Films with (010) faces that contain silicon: calculated work function and density of states near the Fermi level

We consider 13 films with (010) faces that contain silicon. Their work function and density of states near the Fermi level were calculated at the PBEsol level with VASP and are listed in the table.

| crystal | crystal structure | film | work function (eV) | DOS within 0.2 eV of the Fermi level (states/eV per atom) |
|---|---|---|---|---|
| Si5C3(010) | Cm | 4.8 Å | 4.73 | 0.13 |
| Rh2SiGe(010) | Pmc2_1 | 6.4 Å | 4.51 | 0.40 |
| VW2Si6(010) | C2/m | 4.5 Å | 4.56 | 0.67 |
| Th3ScSi2Ge2(010) | – | 12 Å, Sc at the surface | 3.72 | 0.92 |
| SiC(010) | Cm | 7.2 Å | 4.78 | 0.22 |
| PdPtSiGe(010) | P2_1/m | 7.2 Å | 4.76 | 0.43 |
| Pt2SiGe(010) | – | 12 Å, Ge at the surface | 4.72 | 0.45 |
| Ni8PtSi2Ge(010) | – | 10 Å, Pt at the surface | 4.99 | 0.73 |
| Y2Sc4Pt9Si6(010) | – | 13 Å, Y at the surface | 3.16 | 0.41 |
| TiNbSi4(010) | P2_1/m | 7.1 Å | 4.43 | 0.42 |
| PtIrSi2(010) | Pmc2_1 | 6.0 Å | 3.87 | 0.43 |
| Ni2Pd3PtSi3(010) | Amm2 | 15.9 Å | 4.78 | 0.30 |
| Ti2NiPtSi2(010) | P2_1/m | 3.7 Å | 4.56 | 0.78 |

For these crystals, knowing the density of states near the Fermi level says little about the work function. Of all entries, Ni8PtSi2Ge(010) shows the largest work function and Y2Sc4Pt9Si6(010) the smallest, at 4.99 eV and 3.16 eV respectively.